**Overview of crystals of space group P6_3/mmc with calculated density, volume per atom and band gap**

The values in this table come from vdW-DF calculations in SIESTA and cover the density, volume per atom and band gap of 6 crystals of space group P6_3/mmc. The mean atomic mass in the table follows from the formula and is not a calculated result.

```
crystal  density (g/cm³)  volume per atom (Å³)  mean atomic mass (u)  band gap (eV)
MnZn3                7.1                  14.7                    63            0.0
NaAuTe               6.8                  28.3                   116            0.0
GaCuO2               5.7                  11.9                    41            0.7
AlCuO2               4.8                  10.6                    31            1.8
CuScO2               4.3                  13.5                    35            2.4
YCuO2                4.7                  16.3                    46            2.6
```

Ranking the crystals by band gap and by density gives broadly opposite orders, with a larger band gap usually meaning a lower density. The tendency does not hold between YCuO2 and CuScO2: the band gap is 2.6 eV for YCuO2 and 2.4 eV for CuScO2, but the density is 4.7 g/cm³ for YCuO2 and 4.3 g/cm³ for CuScO2, so YCuO2 has the higher density.